## On the maximum atomic spin moment and maximum gap near the Fermi level of point defects in crystals that contain aluminium

Using VASP 6.6.1 with HSE06, the maximum atomic spin moment and maximum gap near the Fermi level were computed for 10 point defects in crystals that contain aluminium. The table below summarises the results. Before these calculations, the structures had been relaxed using r2SCAN.

```
crystal     crystal structure                                             defect  max. spin moment of an atom (μB)  max. gap near the Fermi level (eV)
YScAlInN4                P2/m                       Sc vacancy, cell of 31 atoms                               0.3                                 1.5
AlN                  wurtzite                         Na-doped, cell of 48 atoms                               0.5                                 3.7
Al5GaN6                  P31m                         Si-doped, cell of 36 atoms                               0.2                                 2.1
AlCuHg2S4                 I-4                         Au-doped, cell of 40 atoms                               0.2                                 0.8
GaAlAs2                   R3m  As-on-Ga antisite (site 2 of 2), cell of 32 atoms                               0.0                                 0.4
AlIn3P4                 P-43m                   P interstitial, cell of 33 atoms                               0.2                                 0.9
LuScAl2O6               P-3m1                          N-doped, cell of 30 atoms                               0.5                                 3.6
ScAlCu2O4               P-3m1                       Sc vacancy, cell of 31 atoms                               0.3                                 1.8
AlGaIn2N4                 I-4                                             25% Cd                               0.3                                 0.9
Al2InSbAs2               Imm2                   H interstitial, cell of 31 atoms                               0.0                                 1.0
```

The table showed a tendency for the maximum atomic spin moment to be larger in crystals where the maximum gap near the Fermi level was larger. Compared with AlGaIn2N4 with 25% Cd, Si-doped Al5GaN6 had a larger maximum gap near the Fermi level, 2.1 eV against 0.9 eV, and yet a smaller maximum atomic spin moment, 0.2 μB against 0.3 μB, contrary to the tendency.